Results for crystals that contain nickel: net spin moment per atom and volume per atom

Calculations with PBE in VASP gave the net spin moment per atom and volume per atom of the 7 crystals that contain nickel shown below. Unlike the other columns, the mean atomic mass requires no calculation, only the formula.

| crystal | net moment per atom (μB) | volume per atom (Å³) | mean atomic mass (u) |
|---|---|---|---|
| Co8Ni5B4 (Cmmm) | 0.567 | 9.53 | 48 |
| Cr3Al2NiC (Fd-3m) | 0.493 | 11.38 | 40 |
| V4Ni2B (Fd-3m) | 0.114 | 11.95 | 47 |
| ZrNiB (Pmmn) | 0.000 | 12.34 | 54 |
| NiIr (Imma) | 0.128 | 12.90 | 125 |
| Zr6Al16Ni6Ir (Fm-3m) | 0.000 | 15.35 | 53 |
| Hf9NiW4 (P6_3/mmc) | 0.000 | 19.83 | 171 |

The volume per atom and the net spin moment per atom broadly move in opposite directions across the table. The trend does not hold for NiIr against V4Ni2B. Although NiIr has a larger volume per atom, 12.90 Å³ compared with 11.95 Å³, its net spin moment per atom of 0.128 μB is larger than the 0.114 μB of V4Ni2B.